### Calculated mean nearest-neighbour distance and ionisation energy for films that contain magnesium

The table lists mean nearest-neighbour distance and ionisation energy for 7 films that contain magnesium, calculated with PBEsol in VASP.

```
crystal,crystal structure,film,mean nearest-neighbour distance (Å),ionisation energy (eV)
MgF2(100),rutile,6.9 Å,1.9392,9.5
MgZn2HgS4(11-20),P3m1,3.9 Å,2.3028,6.2
MgTe(11-20),wurtzite,20.5 Å,2.7635,5.9
MgCdTe2(11-20),R3m,9.2 Å,2.7539,5.6
MgZnO2(11-20),R3m,4.8 Å,1.8935,5.6
Mg2ZnHg2Te5(010),Cm,4.5 Å,2.6698,5.4
Sr4MgZnN4(100),Cmmm,5.4 Å,2.1486,2.9
```

Across these crystals, the ionisation energy gives no clear indication of the mean nearest-neighbour distance.